The ionisation energy and electron affinity of 10 films with (11-20) faces in this table come from RPBE+D3 calculations in GPAW. The structures used here are PBEsol relaxations.

```
crystal          crystal structure             film  ionisation energy (eV)  electron affinity (eV)
SrCaF4(11-20)                 R-3m            7.9 Å                   6.495                   1.031
AlAs(11-20)               wurtzite           10.0 Å                   5.378                   3.788
GaP(11-20)                wurtzite           15.3 Å                   5.245                   3.735
Ag2IBr(11-20)                  R3m            4.5 Å                   5.226                   2.927
GaAlAs2(11-20)                 R3m            8.0 Å                   4.984                   3.857
Al2SbP(11-20)                 P3m1           12.3 Å                   4.737                   3.850
GaIn2Sb3(11-20)               P3m1            4.5 Å                   4.536                   3.377
Sn(11-20)                      R-3  7.0 Å, H-capped                   4.524                   3.696
GaInSbN(11-20)                P3m1            5.8 Å                   4.387                   4.345
KSr2AsI2(11-20)              P-6m2            9.0 Å                   3.046                   2.245
```

Between the electron affinity and the ionisation energy of these crystals no clear connection appears. The 4 crystals that contain gallium have a mean electron affinity of 3.829 eV, the others one of 2.923 eV.